## Table of shear modulus and elastic constant C44 for crystals that contain silicon

Below are calculated values of the shear modulus and elastic constant C44 for 14 crystals that contain silicon. The method is PBEsol, and the program is the unnamed code.

```
crystal              shear modulus (GPa)  C44 (GPa)
Ag2HgSiTe4 (I-42m)                 14.56         21
La4FeRu3Si4 (I-42m)                41.63         22
BeAl2SiAs4 (I-42m)                 46.65         59
TiMo2SiC4 (P3m1)                   54.37         67
Si5Ge3 (P-43m)                     58.11         70
ThNi2Si2 (I4/mmm)                  80.34         85
Ru4SiGe3 (R3)                      92.42         78
MoSiSn (P3_212)                    97.65        103
HfZn2SiO6 (R3)                    105.86        107
Co3IrSi4 (R3)                     106.62        106
Ti2V2Si4As3P (I4mm)               117.08        107
TaSi3C4 (P3m1)                    117.87         68
VSiO4 (I4_1md)                    147.56        162
SiC4 (R-3m)                       271.24        246
```

The elastic constant C44 is highest for SiC4, with 246 GPa. It is lowest for Ag2HgSiTe4, with 21 GPa. The shear modulus and the elastic constant C44 tend to rise together. Where the shear modulus is higher, the elastic constant C44 is mostly higher too. The tendency fails for TaSi3C4 and MoSiSn. Of the two, TaSi3C4 has the higher shear modulus, with 117.87 GPa against 97.65 GPa. But the elastic constant C44 of TaSi3C4 is lower: 68 GPa against 103 GPa.